# Point defects in crystals that contain aluminium: gap between filled and empty levels and maximum atomic spin moment

This section collects gap between filled and empty levels and maximum atomic spin moment for 9 point defects in crystals that contain aluminium. The values are results of PBEsol0 calculations carried out with VASP. These calculations start from structures that had previously been relaxed with PBE.

| crystal | crystal structure | defect | gap between filled and empty levels (eV) | max. spin moment of an atom (μB) |
|---|---|---|---|---|
| YScAl4N6 | Cm | 8.33% C | 2.04 | 0.350 |
| Al3Ga2InN6 | P3m1 | Al interstitial, cell of 49 atoms | 1.13 | 0.128 |
| Al2AsP | R3m | Al vacancy (next to 4 P), cell of 31 atoms | 1.12 | 0.273 |
| Al2SbAs | P3m1 | Te-doped, cell of 36 atoms | 0.16 | 0.038 |
| Al3InO6 | R3 | Zn-doped, cell of 40 atoms | 0.00 | 0.103 |
| InAlN2 | P3m1 | 6.25% C | 1.58 | 0.324 |
| AlInCdO4 | R3m | In vacancy, cell of 27 atoms | 0.97 | 0.555 |
| AlGaInAs3 | Cm | As vacancy (next to 2 Al, 1 Ga and 1 In), cell of 35 atoms | 1.05 | 0.164 |
| AlIn2SbAs2 | Imm2 | Al vacancy, cell of 29 atoms | 0.64 | 0.106 |

Of all entries, Te-doped Al2SbAs shows the smallest maximum atomic spin moment, 0.038 μB, and the In vacancy in AlInCdO4 the largest, 0.555 μB. When the crystals are compared pairwise, the one with the larger gap between filled and empty levels mostly has the larger maximum atomic spin moment too. An exception is found in the Al interstitial in Al3Ga2InN6 and the In vacancy in AlInCdO4. The gap between filled and empty levels is 1.13 eV for the Al interstitial in Al3Ga2InN6 and 0.97 eV for the In vacancy in AlInCdO4, so the Al interstitial in Al3Ga2InN6 has the larger gap between filled and empty levels, while its maximum atomic spin moment, 0.128 μB, is smaller than that of the In vacancy in AlInCdO4, 0.555 μB. The 4 crystals that contain arsenic have a mean maximum atomic spin moment of 0.145 μB, the others one of 0.292 μB.